Crystals that contain hafnium compared by bulk modulus, formation energy, density and mean nearest-neighbour distance

Listed below are bulk modulus, formation energy, density and mean nearest-neighbour distance of 10 crystals that contain hafnium. Every value was calculated with SevenNet-l3i5+D3(BJ) using SevenNet.

```
crystal                 bulk modulus (GPa)  formation energy (eV/atom)  density (g/cm³)  mean nearest-neighbour distance (Å)
ZrHfSiGeO8 (Pm)                      227.0                     -2.7363             6.43                               1.9114
HfSn2Se4S2 (Cm)                       31.7                     -0.7516             6.01                               2.6240
Ba4ZrHf2PbO12 (I4/mmm)               150.3                     -3.0202             7.71                               2.2595
SrCaHf2O6 (Imm2)                     164.2                     -3.4791             7.27                               2.1400
HfSi4GeN8 (Pm)                       183.6                     -1.0387             4.78                               1.7600
Zr3Hf2O10 (R-3m)                     242.7                     -3.4339             7.95                               2.1933
HfSiC2 (R3m)                         162.8                     -0.0661             7.33                               1.9731
ZrHfSn2Se2S6 (P3m1)                   35.5                     -1.0135             5.17                               2.5876
HfTiZn2O6 (R3)                       188.6                     -2.5330             6.86                               1.9653
ZrHfTiSnO8 (C222)                    175.0                     -2.8841             5.76                               2.0211
```

At the top of the range, HfSn2Se4S2 reaches a mean nearest-neighbour distance of 2.6240 Å. At the bottom stands HfSi4GeN8 with 1.7600 Å. On the whole, the crystals with a higher bulk modulus are those with a smaller mean nearest-neighbour distance, with some exceptions. Against the trend, the mean nearest-neighbour distance of Zr3Hf2O10 (2.1933 Å) is larger than that of HfSi4GeN8 (1.7600 Å), even though the bulk modulus of Zr3Hf2O10 is higher, 242.7 GPa against 183.6 GPa.